Maximum atomic spin moment and gap between filled and empty levels for a set of point defects in crystals that contain germanium

The calculations used mBJ in VASP 6.6.1 and cover 17 point defects in crystals that contain germanium. For each, the table gives the maximum atomic spin moment and gap between filled and empty levels. All structures were first relaxed with PBEsol, a method other than the one used here.

```
crystal,crystal structure,defect,max. spin moment of an atom (μB),gap between filled and empty levels (eV)
Si3Ge,P-4m2,"Ge vacancy, cell of 63 atoms",0.00,0.175
SiGe7,P3m1,"Ge vacancy (site 2 of 7), cell of 31 atoms",0.00,0.000
Si2Ge3SnN8,R3m,"Al-doped, cell of 28 atoms",0.10,0.000
ZnGeN2,R3m,"N interstitial, cell of 29 atoms",0.23,0.000
Si3Ge3N8,R3,"N vacancy (next to 1 Ge and 2 Si), cell of 27 atoms",0.23,1.598
Mg2SiGeO6,R3,"Mg-on-Ge antisite, cell of 40 atoms",0.26,0.101
Si2GeN4,P2_1/m,"Se-doped, cell of 28 atoms",0.31,0.973
Si5GeN8,Pm,"In-doped, cell of 28 atoms",0.38,0.038
SiGe2Sn3N8,Pm,12.5% C,0.40,1.291
Ge3N4,I-43d,"N interstitial, cell of 29 atoms",0.41,1.562
SiGe3O8,Immm,16.7% B,0.44,0.437
Ge3Sn3N8,R-3m,"Ge vacancy (6-fold site), cell of 27 atoms",0.49,0.000
Li2ZnGeO4,Pc,12.5% N,0.59,3.474
Zn2SiGeN4,Pc,"Si vacancy, cell of 31 atoms",0.60,1.740
Si2GeO6,C2,16.7% N,0.61,4.513
GeO2,P3_221,16.7% N,0.61,4.414
GeC3O8,C2,6.25% N,0.67,3.729
```

A larger maximum atomic spin moment generally goes with a larger gap between filled and empty levels, although not in every case. A departure from this pattern appears for the Ge vacancy in Ge3Sn3N8 and the N vacancy in Si3Ge3N8. The maximum atomic spin moment is larger for the Ge vacancy in Ge3Sn3N8 (0.49 μB) than for the N vacancy in Si3Ge3N8 (0.23 μB), yet the gap between filled and empty levels is smaller for the Ge vacancy in Ge3Sn3N8 (0.000 eV) than for the N vacancy in Si3Ge3N8 (1.598 eV).